## Computed lattice parameter a, lattice parameter b and density of crystals of space group I2_12_12_1

Calculations with PBE in VASP 6.6.1 gave the lattice parameter a, lattice parameter b and density for 14 crystals of space group I2_12_12_1, which are tabulated below. The densities reported here were probably slightly too low, since PBE usually yields volumes slightly larger than measured.

| crystal | a (Å) | b (Å) | density (g/cm³) |
|---|---|---|---|
| AlGa3As2P2 | 5.62 | 5.6224 | 4.18 |
| GaCuAsCl | 5.80 | 5.9586 | 4.36 |
| SiSeS | 5.69 | 5.9340 | 3.04 |
| InCuTeS | 5.92 | 5.9541 | 5.33 |
| Zn3Sn2PbAs5P | 5.97 | 5.9684 | 5.52 |
| GaCuPCl | 5.65 | 5.7893 | 3.78 |
| AlCuAsBr | 5.91 | 6.1078 | 3.95 |
| ZnCdSeO | 5.26 | 5.4938 | 5.76 |
| GaInAsN | 5.38 | 5.4261 | 5.84 |
| InAgSeO | 5.39 | 6.1392 | 6.07 |
| Al4AsP3 | 5.56 | 5.5619 | 2.66 |
| ZnCdTeSe | 6.16 | 6.1692 | 5.39 |
| In4AsP3 | 6.02 | 6.0175 | 4.79 |
| ZnSnTeC | 5.38 | 5.4926 | 6.00 |

The extremes of the lattice parameter a were 6.16 Å for ZnCdTeSe and 5.26 Å for ZnCdSeO. Across the table, the lattice parameter b and the lattice parameter a mostly increased together. The comparison of InAgSeO with InCuTeS ran counter to this: a lattice parameter b of 6.1392 Å against 5.9541 Å came with a lattice parameter a of 5.39 Å against 5.92 Å, so the lattice parameter a of InAgSeO was smaller.